Maximum atomic spin moments of crystals of 5 elements

The table lists maximum atomic spin moments for 16 crystals of 5 elements, calculated with HSE06 in VASP 6.6.1. All crystals were first relaxed with PBEsol, and the calculations were then performed on the relaxed structures. The mean atomic mass is not a result of the calculations, but follows directly from the chemical formula.

```
crystal	structure	mean atomic mass (u)	max. spin moment of an atom (μB)
LaEuVPO8	I-4m2	42	5.9
Na3MnPCO7	P2_1/m	21	4.6
Mn2BiSbSe4I2	Cm	101	4.5
MnCdCu4Si2Se8	Pm	69	4.4
MnIn2AgSe2S2	Fmm2	77	4.4
MnIn2AgSe3S	Cm	83	4.4
LaScFeBiO6	R3	54	4.2
ScFeBiSbO6	R3	53	4.2
CsRbKCrF6	F-43m	42	2.9
ZrHfWMoO8	P2	56	2.5
ZnCoCu4Pb2Se8	Amm2	89	2.3
CaRuPbBiO6	F-43m	65	2.2
TiTaNbVO8	Pmm2	42	1.8
Cr3Ag2TeSe4S2	P3	73	1.7
ZrHfTiMoO8	P2	45	1.7
Ba2Sr2RhIrO8	Amm2	62	1.0
```

The maximum atomic spin moment ranges from 1.0 μB for Ba2Sr2RhIrO8 to 5.9 μB for LaEuVPO8. Sorting the crystals by mean atomic mass does not bring any clear order into their maximum atomic spin moments.